### Calculated reflectance at 589 nm and extinction coefficient at 193 nm of crystals of four elements

This table covers 9 crystals of four elements. Their reflectance at 589 nm and extinction coefficient at 193 nm were obtained from calculations with LDA in Elk. The crystal structures were relaxed beforehand with r2SCAN. The mean atomic mass is not a calculated result but follows directly from the chemical formula.

| crystal | reflectance at 589 nm (%) | extinction coefficient at 193 nm | mean atomic mass (u) |
|---|---|---|---|
| GaBSbAs (Pmm2) | 42 | 2.62 | 69.3 |
| CaMg2PN (P4/mmm) | 34 | 1.87 | 26.7 |
| ZnBePb2As4 (I-42m) | 41 | 2.15 | 98.6 |
| CaMg2SbN (P4/mmm) | 39 | 2.12 | 44.9 |
| ZnBeSn2As4 (I-42m) | 41 | 2.33 | 76.4 |
| CaMg2BiN (P4/mmm) | 43 | 2.18 | 62.3 |
| CaMg2AsN (P4/mmm) | 36 | 1.90 | 35.5 |
| GaInSbAs (Pmm2) | 40 | 2.17 | 95.3 |
| Ba3AsPS8 (P3m1) | 22 | 1.87 | 59.6 |

The extinction coefficient at 193 nm increases steadily down the group in the series CaMg2PN 1.87, CaMg2AsN 1.90, CaMg2SbN 2.12, CaMg2BiN 2.18. A higher extinction coefficient at 193 nm tends to go with a higher reflectance at 589 nm, although not in every case. One departure from the trend concerns GaBSbAs and CaMg2BiN. The extinction coefficient at 193 nm is 2.62 for GaBSbAs and 2.18 for CaMg2BiN, while the reflectance at 589 nm is 42 % and 43 % respectively, so the reflectance at 589 nm of GaBSbAs is lower. The extinction coefficient at 193 nm hardly distinguishes CaMg2AsN from Ba3AsPS8, at 1.90 and 1.87, whereas the reflectance at 589 nm differs clearly: 36 % against 22 %.